All values in the table are calculated. They cover the density of states near the Fermi level and volume per atom of 11 crystals that contain carbon and come from LDA runs in CP2K 2026.2.

| crystal | structure | DOS within 0.2 eV of the Fermi level (states/eV per atom) | volume per atom (Å³) |
|---|---|---|---|
| GeSn4C5 | R3m | 0.341 | 14.72 |
| Si5GeC2 | Cm | 0.225 | 14.70 |
| Si2SnC3 | Imm2 | 0.272 | 13.67 |
| GeSnC2 | R3m | 0.172 | 13.44 |
| CrCS | Pmn2_1 | 0.622 | 10.50 |
| MgCo3C | Pm-3m | 0.761 | 10.14 |
| Ti4C3N | Pm-3m | 0.216 | 9.49 |
| Ti5C2N3 | R-3m | 0.305 | 9.30 |
| Ti4CN3 | Cmmm | 0.344 | 9.21 |
| ScB2C2 | P4/mbm | 0.165 | 8.62 |
| CO2 | fluorite | 0.556 | 6.98 |

Of these crystals, GeSn4C5 has the largest volume per atom, at 14.72 Å³, whilst CO2 has the smallest volume per atom, at 6.98 Å³. Across these crystals, the density of states near the Fermi level shows no clear trend with the volume per atom. The 3 crystals that contain germanium have a mean volume per atom of 14.29 Å³, against 9.74 Å³ for the rest.